The table lists distance to the site's neighbours, maximum gap near the Fermi level and substitution energy for 16 antimony-doped crystals that contain tellurium. All values were calculated with r2SCAN in VASP.

| crystal | crystal structure | defect | mean distance to neighbours (Å) | max. gap near the Fermi level (eV) | substitution energy (eV) |
|---|---|---|---|---|---|
| Zn2TeSe | R3m | Sb-doped, cell of 28 atoms | 2.930 | 0.9 | 3.417 |
| MgHgTeSe | R3m | Sb-doped, cell of 28 atoms | 2.744 | 0.8 | 2.416 |
| Mg2BeCd2Te5 | R3m | Sb-doped, cell of 30 atoms | 2.750 | 1.8 | 2.333 |
| Cd4TeSeS2 | Pmm2 | Sb-doped, cell of 32 atoms | 2.772 | 0.3 | 2.313 |
| Zn5Te4S | R3m | Sb-doped, cell of 40 atoms | 2.886 | 0.5 | 2.220 |
| Cd4Te3Se | Pmm2 | Sb-doped, cell of 32 atoms | 2.763 | 0.8 | 2.104 |
| MgCdTe2 | P3m1 | Sb-doped, cell of 36 atoms | 2.794 | 1.5 | 2.015 |
| Cd3TeS2 | Cmc2_1 | Sb-doped, cell of 36 atoms | 2.818 | 0.7 | 2.006 |
| Pb6Te2Se3S | P3m1 | Sb-doped, cell of 36 atoms | 2.963 | 0.5 | 1.828 |
| HgCdTe2 | P-4m2 | Sb-doped, cell of 32 atoms | 2.740 | 0.2 | 1.243 |
| ZnCd2HgTe4 | P3m1 | Sb-doped, cell of 32 atoms | 2.695 | 0.5 | 1.066 |
| Ga7Te10 | R32 | Sb-doped, cell of 34 atoms | 2.642 | 1.2 | 1.062 |
| GaCuTe2 | I-42d | Sb-doped, cell of 32 atoms | 2.570 | 0.6 | 0.881 |
| Ge4Te3Se | Cm | Sb-doped, cell of 24 atoms | 2.932 | 0.3 | 0.580 |
| Te5Se | C2 | Sb-doped, cell of 36 atoms | 2.862 | 0.2 | 0.217 |
| Cs2TeI6 | Fm-3m | Sb-doped, cell of 36 atoms | 2.949 | 1.1 | -0.359 |

For Sb-doped Pb6Te2Se3S the distance to the site's neighbours is 2.963 Å, the largest value here. For Sb-doped GaCuTe2 it is 2.570 Å, the smallest value. No clear link between the maximum gap near the Fermi level and the distance to the site's neighbours is seen here.

The energies below are for neutral defects, with atoms exchanged with the pure elements.